Crystals that contain tantalum: minimum direct gaps

Below are 11 crystals that contain tantalum with their minimum direct gaps, calculated with PBEsol using SIESTA 5.4.2. The structures come from an earlier relaxation with r2SCAN. The mean atomic mass is not a calculated result. It follows from the formula.

```
crystal            minimum direct gap (eV)  mean atomic mass (u)
TaSbO5 (Cmmm)                         0.26                  54.7
LaTaPb2O6 (Fm-3m)                     1.60                  83.0
Ba2TaAsO6 (Fm-3m)                     2.30                  62.7
Ta3NbO10 (Pmm2)                       2.37                  56.8
TaAlO4 (I4_1md)                       2.47                  45.3
ScTaPb2O6 (Fm-3m)                     2.50                  73.6
LaTaO4 (P-4m2)                        2.60                  64.0
ScTa3O9 (Pnma)                        2.63                  56.3
YTa3O9 (Pnma)                         2.71                  59.7
LaTa3O9 (Pnma)                        2.74                  63.5
Sr2TaBiO6 (Amm2)                      3.54                  66.1
```

The range of minimum direct gap runs from 0.26 eV for TaSbO5 up to 3.54 eV for Sr2TaBiO6. The mean atomic mass and the minimum direct gap show no clear relation in this table. Here is a series in which a single element moves down its group: ScTa3O9 2.63 eV, YTa3O9 2.71 eV, LaTa3O9 2.74 eV. The minimum direct gap goes up at every step.